Calculated electron affinity, mean nearest-neighbour distance, minimum direct gap and surface energy of films with (010) faces

Calculations with PBEsol in GPAW gave the electron affinity, mean nearest-neighbour distance, minimum direct gap and surface energy shown here. The set covers 7 films with (010) faces.

```
crystal           crystal structure    film  electron affinity (eV)  mean nearest-neighbour distance (Å)  minimum direct gap (eV)  surface energy (J/m²)
GaAgAsBr(010)                    Cc   4.2 Å                     3.5                                2.440                     2.14                   0.19
Li2Ga2Se3S(010)                  Cm   3.9 Å                     3.6                                2.335                     2.80                   0.22
Al3GaS6(010)                     Cm   5.4 Å                     4.3                                2.236                     1.66                   0.44
AgBi2S3Br(010)               P2_1/m   6.0 Å                     4.7                                2.546                     1.09                   0.51
Al2In3SbAs4(010)                 Cm   4.3 Å                     3.7                                2.510                     1.64                   0.51
GaInAs2(010)                     Cm  10.4 Å                     4.2                                2.500                     0.82                   0.59
Al4As3P(010)                     Cm   9.9 Å                     4.0                                2.397                     1.68                   0.76
```

The minimum direct gap is largest for Li2Ga2Se3S(010) and smallest for GaInAs2(010). The two values are 2.80 eV and 0.82 eV. A larger minimum direct gap usually goes with a smaller electron affinity in this table. Compare Li2Ga2Se3S(010) and GaAgAsBr(010). Li2Ga2Se3S(010) has the larger minimum direct gap, 2.80 eV against 2.14 eV. Its electron affinity, 3.6 eV, is still larger than the 3.5 eV of GaAgAsBr(010).